**Calculated cohesive energies: crystals that contain phosphorus**

Calculations with r2SCAN in VASP 6.6.1 gave cohesive energies for 8 crystals that contain phosphorus. The table collects the results. The mean atomic mass is not a calculated result. It follows from the formula.

```
crystal	structure	mean atomic mass (u)	cohesive energy (eV/atom)
MgP2O6	C2/m	20.2	5.1
BP	wurtzite	20.9	5.3
B4AsP3	Cm	26.4	5.1
B6SbP5	P31m	28.5	5.0
AlP	P4_2/mnm	29.0	4.2
B3Sb2P	Cmc2_1	51.2	4.4
InP	zinc blende	72.9	3.3
BaP	P-6m2	84.2	3.9
```

The cohesive energy and the mean atomic mass tend to move in opposite directions in this table. The tendency fails for BP and MgP2O6. The cohesive energy is 5.3 eV/atom for BP and 5.1 eV/atom for MgP2O6. The mean atomic mass is 20.9 u for BP and 20.2 u for MgP2O6, so that of BP is higher. The mean cohesive energy is 5.0 eV/atom for crystals that contain boron. There are 4 of them. The remaining crystals average 4.1 eV/atom.